### Calculated band gap, volume per atom and density of crystals of four elements

Table contents: band gap, volume per atom and density of 10 crystals of four elements, from PBE calculations performed with VASP 6.6.1. The mean atomic mass column is obtained from composition alone, not from the calculations.

```
crystal        structure  mean atomic mass (u)  band gap (eV)  volume per atom (Å³)  density (g/cm³)
CdPb4Te2Se3           Cm                   143          0.641                30.686             7.76
AlGa4In3O12           R3                    42          1.843                11.050             6.33
Y2TaNbO8              P2                    48          3.563                12.520             6.41
Ba2SrTi3O9          P4mm                    43          1.791                13.107             5.49
TiNb3Si2C6          P3m1                    38          0.000                12.844             4.90
CaTiSeO2          P4/mmm                    40          0.789                16.160             4.09
La2CdGeO6         P4/mmm                    56          0.000                13.604             6.82
Ba3Mg2Hf3Sb10       Amm2                   123          0.000                28.321             7.21
NbCrCN              P3m1                    43          0.000                 9.754             7.27
LaTiFe4Si4          C2/m                    52          0.000                14.608             5.94
```

Mean band gap: 1.597 eV for the 5 crystals that contain oxygen, 0.128 eV for the rest. The data give no consistent trend linking volume per atom to band gap.